## Change in volume per atom and distance to the site's neighbours across point defects in crystals that contain tin

We calculated the change in volume per atom and distance to the site's neighbours of 15 point defects in crystals that contain tin with revTPSS, using VASP, and collect the values below.

```
crystal     crystal structure                                           defect  change in volume (%)  mean distance to neighbours (Å)
Nb3Sn                   Pm-3n                                         16.7% Zr                  2.76                            3.107
GeSn2Te2Se               P3m1                                           25% In                 -1.82                            3.102
SnPbTeSe                  R3m                                           25% Cl                  0.75                            3.095
BaSnO3       cubic perovskite                                            25% K                 -0.25                            2.972
AgAuPd4Sn4                 Pm                                           25% Sb                  0.80                            2.888
Si3GeSn2                 P3m1                                           25% Bi                  3.49                            2.849
SiGe6Sn5                 P3m1                                         5.56% Sb                  1.55                            2.795
Si3Ge4Sn                 Amm2  25% Bi, −2.4% biaxial strain in the (010) plane                  8.82                            2.744
Si3GeSn4                   Pm                                           25% Sb                  0.62                            2.743
SiSn                      R3m                                           20% Ga                  0.32                            2.598
SrSnO3                   Imma                                          16.7% P                 15.03                            2.507
Si4Ge3Sn                 Pmm2   25% P, +4.5% biaxial strain in the (010) plane                 -1.10                            2.492
Si5Ge6Sn                 P3m1                                          16.7% C                 -8.76                            2.160
Sn3N4                  P6_3/m                                          12.5% C                  2.39                            2.121
Hf2SiSnO8               I-4m2                       In-doped, cell of 48 atoms                  2.41                            2.020
```

The change in volume per atom and the distance to the site's neighbours show no clear relation in this table. Among the 3 crystals that contain oxygen, the change in volume per atom averages 5.73 %. Outside this group the average is 0.82 %.